**Calculated volume per atom, density and formation energy of crystals of space group Cmmm**

For 18 crystals of space group Cmmm, the volume per atom, density and formation energy were calculated with PET-OMAD-S using UPET, and the results are collected in the following table. The column for the mean atomic mass requires no calculation, as its values are determined by the chemical formula alone.

```
crystal    volume per atom (Å³)  density (g/cm³)  mean atomic mass (u)  formation energy (eV/atom)
TiW3                       15.7             15.9                149.85                       -0.02
CsAsI4                     48.4              4.1                119.24                       -0.70
SnPb3S4                    25.2              7.2                108.57                       -0.53
Ge3SnTe4                   26.9              6.5                105.88                       -0.14
Hf4C3N                     12.0             13.2                 95.50                       -1.31
HfTiGe2                    17.0              9.1                 92.90                       -0.53
TlBiCl4                    34.4              4.5                 92.53                       -0.99
CsAsBr4                    39.6              3.7                 87.91                       -0.93
MgIn2                      23.8              5.9                 84.65                       -0.05
CuRu                       12.8             10.7                 82.31                        0.40
Ga2CdAs2                   20.3              6.6                 80.34                        0.10
WMoSi2Ge2                  14.1              9.4                 80.20                       -0.30
HfTiSi2                    15.7              7.4                 70.63                       -0.55
Zr3TaC4                    12.2              8.6                 62.83                       -0.93
CsAsCl4                    34.2              2.8                 58.27                       -1.08
Zr3NbN4                    11.4              7.7                 52.83                       -1.78
RuMo3Si8                   14.9              5.7                 51.13                       -0.25
ScInN2                     11.9              6.5                 46.95                       -0.91
```

The density and the volume per atom broadly move in opposite directions. Where the density is higher, the volume per atom is usually smaller. A counterexample is provided by TiW3, whose density of 15.9 g/cm³ is higher than the 6.5 g/cm³ of ScInN2, while its volume per atom of 15.7 Å³ is larger than that of ScInN2, which is 11.9 Å³. Why is TiW3 denser than ScInN2, when its volume per atom is larger? The explanation lies in the masses: the atoms of TiW3 weigh 149.85 u on average, those of ScInN2 only 46.95 u, and since density is mean atomic mass over volume per atom, this difference decides the outcome. For the 3 crystals that contain caesium, the volume per atom averages 40.7 Å³. The remaining entries average 17.9 Å³.